**Calculated volume per atom, Debye temperature and minimum optical phonon frequency for crystals that contain lithium**

This table covers 13 crystals that contain lithium. For each, the volume per atom, Debye temperature and minimum optical phonon frequency were computed with MACE-MPA-0. MACE was used.

```
crystal,structure,volume per atom (Å³),elastic Debye temperature (K),min. optical phonon at Γ (cm⁻¹)
NaLiCo2O4,P2/m,9.2,573.76,140.89
LiTaO2,P6_3/mmc,9.9,500.72,57.96
LiCuPt2O6,R32,10.5,356.53,-212.59
LiNi3C,Pm-3m,10.6,496.91,116.08
LiBiO3,R-3c,12.5,384.22,-132.25
Li2PbO2,C2/c,15.1,204.19,-130.01
LiYCu4,F-43m,15.6,297.55,103.21
Li6BiAs,P4/mmm,16.6,319.94,33.21
Li6ZnCl8,Fm-3m,18.5,342.81,91.35
Li6PtPb2,P-62m,18.7,181.44,13.67
Li2LaAl,Heusler,21.0,361.98,156.58
Li2VSe2,P-4m2,21.4,229.93,87.75
Li2LaCd,Heusler,23.5,162.05,70.83
```

At the top of the range in Debye temperature stands NaLiCo2O4, with 573.76 K. At the bottom stands Li2LaCd, with 162.05 K. The volume per atom and the Debye temperature tend to move in opposite directions. A larger volume per atom is mostly found with a lower Debye temperature. One exception is Li2LaAl compared with Li2PbO2: Li2LaAl has the larger volume per atom of the two (21.0 Å³ against 15.1 Å³), yet its Debye temperature is higher (361.98 K against 204.19 K).

In the table, imaginary phonon frequencies are given as negative numbers. A negative entry indicates that the structure is not stable in this form.